Below are 11 films that contain carbon with their minimum direct gap and ionisation energy, as calculated using GPAW with HSE06@PBE. Before these calculations, all structures were relaxed using PBE.

```
crystal        crystal structure              film  minimum direct gap (eV)  ionisation energy (eV)
Si2CN4(100)                 Aea2            11.1 Å                    5.160                   7.452
PbCO3(001)                  Pnma            17.1 Å                    4.960                   7.274
NaC(110)                I4_1/acd             9.6 Å                    4.572                   5.826
Al2CS(11-20)                P3m1             3.5 Å                    3.064                   5.824
Al2CO(11-20)               P-6m2             8.7 Å                    3.461                   5.723
SiC(110)             zinc blende  14.0 Å, H-capped                    2.681                   5.651
Ga2CS(11-20)                 R3m             8.8 Å                    1.480                   5.500
SiSnC2(11-20)                R3m             6.7 Å                    1.212                   5.433
CaPbB4C4(100)               I422            10.8 Å                    1.447                   4.848
K2PdC2(11-20)              P-3m1             7.8 Å                    1.881                   3.860
SrHfCO(11-20)                R3m             6.9 Å                    1.554                   3.266
```

As a general tendency, a larger minimum direct gap goes with a higher ionisation energy in this table. Against the tendency, SrHfCO(11-20) shows a larger minimum direct gap than SiSnC2(11-20) (1.554 eV vs. 1.212 eV), while its ionisation energy is lower (3.266 eV vs. 5.433 eV). The highest ionisation energy in the table belongs to Si2CN4(100) (7.452 eV), the lowest to SrHfCO(11-20) (3.266 eV).